## Elastic constant C11, lattice parameter a, elastic constant C12 and Young's modulus calculated for crystals with the zinc-blende structure

Listed here are 13 crystals with the zinc-blende structure together with their elastic constant C11, lattice parameter a, elastic constant C12 and Young's modulus, which were obtained from PET-OMat-S+D3(BJ) calculations in UPET.

| crystal | C11 (GPa) | a (Å) | C12 (GPa) | Young's modulus (GPa) |
|---|---|---|---|---|
| AlSb | 78.56 | 6.1540 | 41.36 | 72 |
| GaP | 129.03 | 5.4449 | 58.59 | 127 |
| GaN | 261.43 | 4.5162 | 131.21 | 267 |
| BP | 330.02 | 4.5019 | 75.70 | 352 |
| ZnS | 102.55 | 5.3794 | 63.36 | 87 |
| MgS | 73.03 | 5.6251 | 53.11 | 50 |
| InP | 88.98 | 5.8919 | 51.31 | 78 |
| HgTe | 52.90 | 6.5531 | 35.25 | 42 |
| GaAs | 101.88 | 5.6851 | 48.45 | 98 |
| CdTe | 44.18 | 6.5255 | 34.17 | 27 |
| ZrC | 175.11 | 5.0534 | 123.74 | 112 |
| MgO | 155.04 | 4.5751 | 102.10 | 136 |
| BN | 760.68 | 3.6038 | 187.07 | 828 |

Across the table, the elastic constant C11 ranges from 44.18 GPa for CdTe to 760.68 GPa for BN. There is a general tendency for the elastic constant C11 to be higher where the Young's modulus is higher. An exception is GaP: its Young's modulus (127 GPa) is higher than that of ZrC (112 GPa), yet its elastic constant C11, 129.03 GPa, is lower than that of ZrC (175.11 GPa).